# Point defects in crystals that contain platinum: distance to the site's neighbours and change in volume per atom

This update covers 15 point defects in crystals that contain platinum, with the distance to the site's neighbours and change in volume per atom of each calculated with PET-OMat-S in UPET 0.3.1.

```
crystal      crystal structure                                                               defect  mean distance to neighbours (Å)  change in volume (%)
PtAs2                     Pa-3                                           Pd-doped, cell of 24 atoms                           2.5337                 0.071
Fe2Co2Ni3Pt               P4mm                                           Zn-doped, cell of 32 atoms                           2.5832                 0.788
Ga2Pt             antifluorite                                           Zn-doped, cell of 24 atoms                           2.6424                -0.153
CuPt                      R-3m                                           Zn-doped, cell of 32 atoms                           2.6824                -0.346
LiTiFePt                 F-43m                                           Sc-doped, cell of 32 atoms                           2.6860                 2.129
FeNiPdPt                  Pmmm                                                             12.5% Ga                           2.7046                 0.317
PdPt3Si3Ge                  Pm                                                             8.33% Ga                           2.7055                 0.430
LaPt2Si2                  Cmme                                           In-doped, cell of 30 atoms                           2.7574                 2.656
CuPt7                    Fm-3m                                           Co-doped, cell of 32 atoms                           2.7680                 0.054
TiPt8                   I4/mmm                                                             4.17% Ni                           2.7734                -0.923
Al3CuPt                  P-3m1                                           Zn-doped, cell of 30 atoms                           2.7805                 0.145
PtRu                    P4/mmm  Ag-doped, −1.6% biaxial strain in the (001) plane, cell of 32 atoms                           2.7844                 0.740
PtSb2                     Pa-3                                                             6.25% Pb                           2.8191                 0.811
Ag3Pt               Cu3Au type                                           Ir-doped, cell of 32 atoms                           2.8759                -0.160
CaPtSi3                   I4mm                                           Sr-doped, cell of 25 atoms                           3.2979                 0.914
```

The distance to the site's neighbours is largest for Sr-doped CaPtSi3 and smallest for Pd-doped PtAs2, with values of 3.2979 Å and 2.5337 Å. Put side by side, the distance to the site's neighbours and change in volume per atom values show no clear pattern. With a distance to the site's neighbours of 2.6860 Å for Sc-doped LiTiFePt and 2.7046 Å for FeNiPdPt with 12.5% Ga, the two are close, yet the change in volume per atom is 2.129 % for Sc-doped LiTiFePt and 0.317 % for FeNiPdPt with 12.5% Ga.